### Change in volume per atom, substitution energy and distance to the site's neighbours of indium-doped crystals that contain aluminium

Listed here are 12 indium-doped crystals that contain aluminium with their change in volume per atom, substitution energy and distance to the site's neighbours, calculated with SevenNet-0 in SevenNet.

```
crystal     crystal structure                      defect  change in volume (%)  substitution energy (eV)  mean distance to neighbours (Å)
Mg2Al3GaO8               C2/m  In-doped, cell of 28 atoms                 5.266                      5.39                            2.164
AlCu                  WC type  In-doped, cell of 36 atoms                 4.230                      0.99                            2.876
GaAl3N4                Pmc2_1  In-doped, cell of 32 atoms                 2.888                      3.69                            2.111
Al3Ga2                   C2/m  In-doped, cell of 30 atoms                 1.960                      0.44                            3.017
Hf8Al3Ge                 P422  In-doped, cell of 24 atoms                 1.542                      1.12                            2.908
AlGa2As3               P6_3mc  In-doped, cell of 36 atoms                 1.217                      0.33                            2.626
ScAl                CsCl type  In-doped, cell of 32 atoms                 1.105                      0.10                            2.974
Al6GaSbP6                 R3m  In-doped, cell of 42 atoms                 0.898                      0.65                            2.706
TaNbAl6                  C2/m  In-doped, cell of 48 atoms                 0.897                      1.02                            2.905
Al2CdTe4                  I-4  In-doped, cell of 35 atoms                 0.381                      0.36                            2.892
CdAl2O4                spinel  In-doped, cell of 28 atoms                 0.131                      0.21                            2.103
Y2Al3SiSn                  Cm  In-doped, cell of 28 atoms                -0.176                      0.28                            2.960
```

The change in volume per atom ranges from -0.176 % for In-doped Y2Al3SiSn to 5.266 % for In-doped Mg2Al3GaO8. Where the substitution energy is higher, the change in volume per atom is usually larger too. The tendency does not hold for In-doped TaNbAl6 and In-doped Al3Ga2. Although the substitution energy of In-doped TaNbAl6 is higher (1.02 eV against 0.44 eV), its change in volume per atom is smaller (0.897 % against 1.960 %). In-doped Al2CdTe4 and In-doped ScAl likewise depart from the trend. Of the two, In-doped Al2CdTe4 has the higher substitution energy (0.36 eV and 0.10 eV). The change in volume per atom of In-doped Al2CdTe4 (0.381 %) is nonetheless smaller than that of In-doped ScAl (1.105 %). Each defect is neutral, and its energy is for atoms exchanged with the pure elements.